This table covers 11 crystals of space group P4/n that contain oxygen. The columns give lattice parameter c and formation energy, calculated with PBE+U in VASP. The mean atomic mass comes from the formula, not from the calculations.

```
crystal  c (Å)  formation energy (eV/atom)  mean atomic mass (u)
FeReO5    3.77                      -1.813                  46.0
MnWO5     3.81                      -1.742                  45.5
CrWO5     3.73                      -1.939                  45.1
Cr4CdO9   4.85                      -1.749                  33.2
CrMoO5    3.74                      -1.926                  32.6
VMoO5     4.61                      -2.201                  32.4
CrSeO5    3.76                      -1.365                  30.1
CaMn4O9   4.87                      -1.752                  28.8
MgMn4O9   4.92                      -1.745                  27.7
CaV4O9    5.19                      -2.644                  27.7
VNO5      5.91                      -1.127                  20.7
```

A higher mean atomic mass mostly goes with a smaller lattice parameter c. Compare MnWO5 and CrMoO5. For MnWO5, the mean atomic mass is 45.5 u, for CrMoO5 it is 32.6 u. So the mean atomic mass of MnWO5 is higher. But the lattice parameter c of MnWO5, 3.81 Å, is larger than that of CrMoO5, 3.74 Å. The lattice parameter c is largest for VNO5 (5.91 Å) and smallest for CrWO5 (3.73 Å).